Computed density, formation energy and volume per atom for crystals of space group Cmmm

Calculations with PBEsol in VASP provided the density, formation energy and volume per atom of 9 crystals of space group Cmmm, which are listed in the table below. The mean atomic mass requires no calculation, since it is determined by the formula alone.

```json
[
  {"crystal": "SrCd2S3", "density (g/cm³)": 4.483, "formation energy (eV/atom)": -0.84, "mean atomic mass (u)": 68.1, "volume per atom (Å³)": 25.225},
  {"crystal": "Li3BiSe4", "density (g/cm³)": 5.559, "formation energy (eV/atom)": -0.68, "mean atomic mass (u)": 68.2, "volume per atom (Å³)": 20.374},
  {"crystal": "MgCd3S4", "density (g/cm³)": 5.287, "formation energy (eV/atom)": -0.76, "mean atomic mass (u)": 61.2, "volume per atom (Å³)": 19.231},
  {"crystal": "SrPd4Pt", "density (g/cm³)": 10.842, "formation energy (eV/atom)": -0.39, "mean atomic mass (u)": 118.1, "volume per atom (Å³)": 18.082},
  {"crystal": "TiAl8Ir3", "density (g/cm³)": 6.644, "formation energy (eV/atom)": -0.46, "mean atomic mass (u)": 70.0, "volume per atom (Å³)": 17.502},
  {"crystal": "TaWGe4", "density (g/cm³)": 11.790, "formation energy (eV/atom)": -0.15, "mean atomic mass (u)": 109.2, "volume per atom (Å³)": 15.383},
  {"crystal": "RbTa2O5", "density (g/cm³)": 8.687, "formation energy (eV/atom)": -2.69, "mean atomic mass (u)": 65.9, "volume per atom (Å³)": 12.601},
  {"crystal": "MnCu5", "density (g/cm³)": 8.797, "formation energy (eV/atom)": 0.09, "mean atomic mass (u)": 62.1, "volume per atom (Å³)": 11.724},
  {"crystal": "VW3O8", "density (g/cm³)": 9.422, "formation energy (eV/atom)": -2.13, "mean atomic mass (u)": 60.9, "volume per atom (Å³)": 10.728}
]
```

- Among these crystals, TaWGe4 has the highest density, at 11.790 g/cm³, and SrCd2S3 the lowest, at 4.483 g/cm³.
- A crystal with a higher density usually has a smaller volume per atom, with some exceptions.
- SrPd4Pt and RbTa2O5 run against this tendency. SrPd4Pt has the higher density of the two (10.842 g/cm³ and 8.687 g/cm³), while its volume per atom is larger (18.082 Å³ and 12.601 Å³).
- SrPd4Pt is denser than RbTa2O5 even though each of its atoms occupies more volume. The reason is the higher mean atomic mass of SrPd4Pt, 118.1 u, against 65.9 u for RbTa2O5.
- Likewise, TaWGe4 has a higher density than MnCu5 (11.790 g/cm³ versus 8.797 g/cm³), while its volume per atom is larger, at 15.383 Å³ against 11.724 Å³.
- Although TaWGe4 has the larger volume per atom, it is the denser of the two, because its atoms are heavier on average: 109.2 u against 62.1 u for MnCu5.